## Calculated density and volume per atom of crystals that contain bromine

Consider 7 crystals that contain bromine. For each of them, density and volume per atom were calculated with PBEsol+D4, using the unnamed plane-wave code, and the results are collected in the table.

| crystal | density (g/cm³) | volume per atom (Å³) |
|---|---|---|
| CsPbBr3 (cubic perovskite) | 4.83 | 39.84 |
| CsBr (rock salt) | 3.89 | 45.46 |
| Cs2AgBiBr6 (Fm-3m) | 5.16 | 34.21 |
| TlBr (CsCl type) | 7.50 | 31.46 |
| AgBr (rock salt) | 7.02 | 22.22 |
| KBr (rock salt) | 2.89 | 34.23 |
| Ce3CoBr3 (Pm-3m) | 6.38 | 26.75 |

Density and volume per atom tend to move in opposite directions here, a higher density mostly coming with a smaller volume per atom. Against the tendency, CsPbBr3 combines a higher density than KBr (4.83 g/cm³ against 2.89 g/cm³) with a volume per atom that is larger (39.84 Å³ against 34.23 Å³).

Since density is mean atomic mass over volume per atom, the mass term decides here. The atoms of CsPbBr3 average 116 u, those of KBr only 60 u, so CsPbBr3 is the denser of the two despite its larger volume per atom. Reading down the column, TlBr has the highest density, 7.50 g/cm³, and KBr the lowest, 2.89 g/cm³.